Crystals of three elements, Young's modulus and density

For 9 crystals of three elements, the table gives the Young's modulus and density as calculated with PBE+D3(BJ) in the unnamed code.

```
crystal   structure  Young's modulus (GPa)  density (g/cm³)
HfTiCl8          P2                  16.38             3.21
CdPbI4         P3m1                  19.02             5.96
LiAsBr4        C2/m                  24.70             4.24
In4Te3S          Pm                  33.83             5.48
ZnCdSe2       P-4m2                  39.46             6.05
Ga4Te3Se      P-3m1                  42.28             5.37
HfPtS4         C2/m                  52.02             6.88
Zr3HfSe8      P-3m1                  65.07             6.16
TiTaSe4       P-6m2                  83.40             7.30
```

The density ranges from 3.21 g/cm³ for HfTiCl8 to 7.30 g/cm³ for TiTaSe4. A higher Young's modulus generally goes with a higher density. Compare Ga4Te3Se with CdPbI4: the Young's modulus is 42.28 GPa and 19.02 GPa, so Ga4Te3Se has the higher Young's modulus. The density of Ga4Te3Se (5.37 g/cm³) is nevertheless lower than that of CdPbI4 (5.96 g/cm³).